The values of longitudinal speed of sound, formation energy and transverse speed of sound shown here for 14 crystals of four elements come from PET-MAD-S 1.6 calculations carried out in UPET 0.3.1.

| crystal | structure | longitudinal speed of sound (km/s) | formation energy (eV/atom) | transverse speed of sound (km/s) |
|---|---|---|---|---|
| Ti2VCN2 | C2 | 9.3 | -1.48 | 5.34 |
| YScAl2N4 | R-3m | 8.9 | -1.61 | 5.30 |
| Ti2Ta2VC5 | R-3m | 7.0 | -0.85 | 4.17 |
| TiMoSiC | R3m | 7.3 | -0.52 | 4.10 |
| Be4CdSe4S | Imm2 | 5.4 | -0.90 | 3.11 |
| TiVW2C2 | Pm | 6.0 | -0.45 | 3.04 |
| Ca3Ag3As2P | P-62m | 4.6 | -0.89 | 2.68 |
| ScHfV2W2 | Imm2 | 4.6 | -0.02 | 2.39 |
| Li4GeCS6 | Cm | 4.5 | -0.78 | 2.31 |
| Sr2Ag2BiAs | P-6m2 | 3.5 | -0.79 | 2.00 |
| K3Li3AsP | R3m | 3.8 | -0.58 | 1.82 |
| YAlAg2H8 | I-4 | 3.8 | -0.03 | 1.55 |
| LiAlPtSn | F-43m | 3.6 | -0.55 | 1.16 |
| CsPbIBr2 | Pmn2_1 | 2.1 | -1.53 | 1.11 |

The transverse speed of sound ranges from 1.11 km/s for CsPbIBr2 up to 5.34 km/s for Ti2VCN2. On the whole, crystals with a higher longitudinal speed of sound also have a higher transverse speed of sound, though the trend is not strict. This does not hold for YAlAg2H8 and Sr2Ag2BiAs. The longitudinal speed of sound of YAlAg2H8 is higher (3.8 km/s against 3.5 km/s), but its transverse speed of sound of 1.55 km/s is lower than the 2.00 km/s of Sr2Ag2BiAs.